## Crystals that contain nickel: elastic constant C33, bulk modulus, maximum zone-centre phonon frequency without LO shift and elastic constant C44

The table lists the elastic constant C33, bulk modulus, maximum zone-centre phonon frequency without LO shift and elastic constant C44 of 13 crystals that contain nickel. All values were calculated with SevenNet-0 in SevenNet 0.13.0.

| crystal | C33 (GPa) | bulk modulus (GPa) | max. phonon at Γ, no LO shift (cm⁻¹) | C44 (GPa) |
|---|---|---|---|---|
| CoNiPt (P3m1) | 402.7 | 245.8 | 260 | 67.8 |
| Co2NiCu (P-6m2) | 351.8 | 225.2 | 290 | 51.9 |
| Mg2Ni3N (R-3m) | 332.3 | 152.5 | 423 | 41.1 |
| NiCuIr2 (P-6m2) | 290.4 | 231.1 | 225 | 48.1 |
| Ni3PdSi2 (P-3m1) | 281.6 | 216.9 | 372 | 41.5 |
| NiCuRh (I4mm) | 256.4 | 221.6 | 256 | 103.6 |
| MgNiO2 (P3m1) | 250.0 | 154.9 | 506 | 69.0 |
| Al5CoNi4 (P4/mmm) | 204.0 | 172.3 | 313 | 73.9 |
| Ni4Si3Ge (R3) | 199.4 | 172.8 | 344 | 18.5 |
| Co2Ni2RuSi10 (I4mm) | 177.3 | 151.7 | 374 | 25.7 |
| NiPdSn2 (P-3m1) | 158.3 | 107.2 | 189 | 33.6 |
| Mn3Ni2PtSb3 (P3m1) | 135.4 | 103.7 | 197 | 22.3 |
| NiPdSi (P3m1) | 112.1 | 134.2 | 340 | 29.6 |

The bulk modulus of CoNiPt is the highest in this set, at 245.8 GPa. At the other end, Mn3Ni2PtSb3 has a bulk modulus of 103.7 GPa. There is a tendency for bulk modulus and elastic constant C33 to move in the same direction. Crystals with a higher bulk modulus mostly show a higher elastic constant C33.

Compare NiCuRh with Mg2Ni3N. The bulk modulus is 221.6 GPa for NiCuRh and 152.5 GPa for Mg2Ni3N. The elastic constant C33, however, is 256.4 GPa for NiCuRh and 332.3 GPa for Mg2Ni3N, so that of NiCuRh is lower. The 3 crystals that contain copper have a mean bulk modulus of 226.0 GPa. For the others, the mean is 161.2 GPa. Mg2Ni3N and Co2Ni2RuSi10 have nearly the same bulk modulus, at 152.5 GPa and 151.7 GPa. Their elastic constants C33 differ clearly, at 332.3 GPa and 177.3 GPa.